# Results for crystals of space group Pm-3m: Poisson's ratio, Grüneisen parameter and heat capacity at 300 K

Below are the Poisson's ratio, Grüneisen parameter and heat capacity at 300 K of 9 crystals of space group Pm-3m. All values were calculated at the PBEsol level with VASP.

```
crystal   Poisson's ratio  Grüneisen parameter at 300 K  isobaric heat capacity at 300 K (J/(K·mol of atoms))
Zr3NbC4            0.2073                         1.839                                                 19.08
Ba4TeSe3           0.2622                         1.520                                                 25.02
Mg8Ge3Sn           0.1989                         1.387                                                 23.70
Y4Se3S             0.3200                         1.998                                                 24.55
Zr4C3N             0.2014                         1.678                                                 19.26
La4PSe3            0.2792                         1.606                                                 24.65
HgPb3F8            0.3759                         2.667                                                 24.93
Ca4Se3S            0.2263                         1.501                                                 24.09
Rb3KI4             0.2931                         1.626                                                 26.26
```

At the upper end of the heat capacity at 300 K values is Rb3KI4 with 26.26 J/(K·mol of atoms). At the lower end is Zr3NbC4 with 19.08 J/(K·mol of atoms). On the whole, the heat capacity at 300 K follows the Poisson's ratio: where the Poisson's ratio is higher, the heat capacity at 300 K is usually higher too. One departure from the trend: Y4Se3S has a higher Poisson's ratio than Ba4TeSe3 (0.3200 versus 0.2622), while its heat capacity at 300 K is lower (24.55 J/(K·mol of atoms) versus 25.02 J/(K·mol of atoms)).